This table gives calculated values of the gap between filled and empty levels and maximum atomic spin moment for 8 point defects in crystals that contain nitrogen, with every calculation done in the unnamed plane-wave code at the HISS level. Before these calculations, the structures of the crystals had been relaxed with a different method, HSE06.

| crystal | crystal structure | defect | gap between filled and empty levels (eV) | max. spin moment of an atom (μB) |
|---|---|---|---|---|
| MgSiN2 | Pna2_1 | 6.25% Se | 2.2 | 0.1 |
| TaNO | C2/m | Ge-doped, cell of 36 atoms | 2.5 | 0.7 |
| ZrZnN2 | P3m1 | Si-doped, cell of 36 atoms | 1.4 | 0.3 |
| Si3N4 | P31c | Li-doped, cell of 56 atoms | 2.1 | 0.6 |
| ZnN6 | C2 | N vacancy (site 6 of 8), cell of 41 atoms | 3.3 | 0.2 |
| Si2N2O | Cmc2_1 | far pair of Nb dopants, cell of 40 atoms | 2.8 | 0.5 |
| GaN | zinc blende | Se-doped, cell of 32 atoms | 1.8 | 0.5 |
| PdN2O6 | – | N vacancy, sheet, cell of 35 atoms | 4.0 | 0.4 |

Of all the crystals in the table, the N vacancy in PdN2O6 has the largest gap between filled and empty levels at 4.0 eV, while Si-doped ZrZnN2 has the smallest gap between filled and empty levels at 1.4 eV. The maximum atomic spin moment does not follow the gap between filled and empty levels in any obvious pattern across this set of crystals. A mean gap between filled and empty levels of 3.1 eV is found for the 3 crystals that contain oxygen, against 2.2 eV for all the others.